# The band gap and electron affinity of films with (100) faces that contain oxygen, calculated

The table gives band gap and electron affinity for 6 films with (100) faces that contain oxygen, calculated with PBE in Quantum ESPRESSO.

| crystal | crystal structure | film | band gap (eV) | electron affinity (eV) |
|---|---|---|---|---|
| CsClO3(100) | Pmn2_1 | 9.8 Å | 5.1 | 1.11 |
| YClO(100) | P4/nmm | 9.8 Å | 4.2 | 1.75 |
| MgO(100) | P4_2/mnm | 5.6 Å | 3.8 | 1.92 |
| ZrHfO4(100) | I-4m2 | 6.0 Å | 3.7 | 2.75 |
| AlGaO3(100) | – | 12 Å, Al at the surface | 3.0 | 3.82 |
| TaVO5(100) | Pmn2_1 | 3.8 Å | 2.2 | 4.72 |

TaVO5(100) has the largest electron affinity in the table, at 4.72 eV, and CsClO3(100) the smallest, at 1.11 eV. The crystal first in band gap is last in electron affinity, and so on down the list without exception.